## Density of states near the Fermi level and work function across films with (0001) faces

The table below lists the density of states near the Fermi level and work function of 9 films with (0001) faces, all calculated with PBE in PySCF. The crystal structures were relaxed beforehand with PBEsol, not with the method used for these values.

```
crystal       crystal structure                    film  DOS within 0.2 eV of the Fermi level (states/eV per atom)  work function (eV)
Au(0001)                    hcp                  12.0 Å                                                       0.31                5.27
Ru(0001)                    hcp                   6.4 Å                                                       0.85                4.99
CuAu2(0001)               P-3m1                   6.6 Å                                                       0.31                4.82
TaGeAs(0001)                  –  9 Å, As at the surface                                                       0.41                4.51
TaSi2(0001)              P6_222                  13.1 Å                                                       0.63                4.38
Fe3Sn(0001)            P6_3/mmc                   4.3 Å                                                       1.19                4.33
NbSi2(0001)              P6_222                   6.6 Å                                                       0.88                4.24
Ti3In(0001)                   –  7 Å, In at the surface                                                       2.20                4.14
CrSn2(0001)                   –  7 Å, Cr at the surface                                                       0.69                4.08
```

If you sort by work function, Au(0001) comes out on top with 5.27 eV and CrSn2(0001) at the bottom with 4.08 eV. There is a general tendency for the work function to be smaller when the density of states near the Fermi level is higher, but it is a tendency, not a strict rule. For Fe3Sn(0001) and CrSn2(0001), the density of states near the Fermi level is 1.19 states/eV per atom and 0.69 states/eV per atom, and the work function is 4.33 eV and 4.08 eV. Here the crystal with the higher density of states near the Fermi level has the larger work function, against the tendency.